# Computed minimum direct gap and effective electron mass for crystals of three elements

We calculated the minimum direct gap and effective electron mass of 7 crystals of three elements with LDA (VWN), using FLEUR MaX-R8.1, and collected the results in the table. Before these calculations, the structures had been relaxed with a different method, rVV10.

| crystal | minimum direct gap (eV) | electron mass (mₑ) |
|---|---|---|
| Sc2PbTe4 (R-3m) | 0.9 | 1.54 |
| Sc2GeTe4 (R-3m) | 1.0 | 1.15 |
| AlBN2 (P-6m2) | 2.3 | 0.81 |
| GeSnS2 (Pmn2_1) | 1.2 | 0.35 |
| Sc2Ge2S5 (P-3m1) | 0.9 | 0.35 |
| In2ICl (Amm2) | 1.2 | 0.25 |
| Sc2Ge2Se5 (P-3m1) | 0.8 | 0.22 |

Among these crystals, Sc2Ge2Se5 has the smallest effective electron mass (0.22 mₑ) and Sc2PbTe4 the largest (1.54 mₑ). Sorting by minimum direct gap does not sort the crystals by effective electron mass in any clear way, so the two seem unrelated in this table.